### Density of states near the Fermi level and change in volume per atom of point defects in crystals that contain gallium

Below are 15 point defects in crystals that contain gallium with their density of states near the Fermi level and change in volume per atom. All values were calculated with LDA using VASP 6.6.1.

```
crystal     crystal structure                                              defect  DOS within 0.4 eV of the Fermi level (states/eV per atom)  change in volume (%)
Ga4AsN3                  P3m1                          Si-doped, cell of 32 atoms                                                      0.103                −1.093
MnGaPt               P6_3/mmc                                            16.7% Ti                                                      0.610                 0.949
Ga6AsP2N3                P31m                                            5.56% Zn                                                      0.106                −0.636
Ga3SbAsP                 P3m1                          Be-doped, cell of 24 atoms                                                      0.089                −2.905
GaInSbAs                  R3m  14.3% Zn, +1.5% biaxial strain in the (0001) plane                                                      0.156                 0.166
Ga2InSbAs2               P3m1                          Se-doped, cell of 24 atoms                                                      0.127                −0.497
Al5GaPN5                 P3m1                          Cd-doped, cell of 36 atoms                                                      0.029                 2.217
Al2Ga2AsN3                 Cm                                              25% Pb                                                      0.151                 5.253
GaIn5As3N3               P31m                                              20% Ge                                                      0.178                −1.169
YTi2Ga4                I4/mmm                                            6.25% Si                                                      0.755                −0.464
Ga3AsPN                  P3m1                          Te-doped, cell of 24 atoms                                                      0.093                 4.543
GaInBi2                   R3m                                            12.5% Se                                                      0.217                −1.502
Mn2CrGaN                 Pmm2                                              25% Ti                                                      1.026                 1.831
LiGa2Ir                I4/mmm     25% Pd, +1.5% biaxial strain in the (001) plane                                                      0.358                 0.454
GaInSb2                   R3m                                              25% Sn                                                      0.178                 1.538
```

Sorting by change in volume per atom does not bring the density of states near the Fermi level into any clear order. Averaged over the 8 crystals that contain arsenic, the density of states near the Fermi level is 0.125 states/eV per atom. The remaining crystals average 0.453 states/eV per atom.